Substitution energy, distance to the site's neighbours and change in volume per atom of point defects in crystals that contain yttrium

The table below gives the substitution energy, distance to the site's neighbours and change in volume per atom of 9 point defects in crystals that contain yttrium. I calculated all values with PET-MAD-S 1.6 in UPET.

```
crystal    crystal structure                      defect  substitution energy (eV)  mean distance to neighbours (Å)  change in volume (%)
Y2Sc2AlN5                R3m  Ba-doped, cell of 30 atoms                     3.208                            2.949                  9.58
YSc2InN4               I-4m2  Si-doped, cell of 32 atoms                    -0.415                            2.213                 -0.84
YAuO2               P6_3/mmc  La-doped, cell of 32 atoms                     0.604                            2.402                  2.08
YAl2             cubic Laves  Sn-doped, cell of 24 atoms                     0.137                            2.894                  1.33
YPt2Ge2                 Cmme  Zn-doped, cell of 30 atoms                    -0.234                            2.540                 -0.39
YSc5N6                  P2/m  Al-doped, cell of 24 atoms                     2.287                            2.161                 -1.88
Y2AsBr3               P4/mmm  Sn-doped, cell of 24 atoms                     1.752                            3.105                  2.75
YInN2                 P4/mmm  Mg-doped, cell of 32 atoms                    -1.191                            2.397                 -0.79
YSc2In2N5                R3m  Ti-doped, cell of 40 atoms                     0.202                            2.200                 -1.55
```

Of the crystals in the table, Sn-doped Y2AsBr3 has the largest distance to the site's neighbours (3.105 Å) and Al-doped YSc5N6 the smallest (2.161 Å). Crystals with a larger change in volume per atom mostly have a larger distance to the site's neighbours as well. Ba-doped Y2Sc2AlN5 does not fit this tendency: its change in volume per atom is larger than that of Sn-doped Y2AsBr3 (9.58 % against 2.75 %), yet its distance to the site's neighbours is smaller (2.949 Å against 3.105 Å). Averaged over the 3 crystals that contain indium, the distance to the site's neighbours is 2.270 Å. For the rest of the table, the mean is 2.675 Å.

All defects considered here are neutral. Their energies are given for atoms exchanged with the pure elements.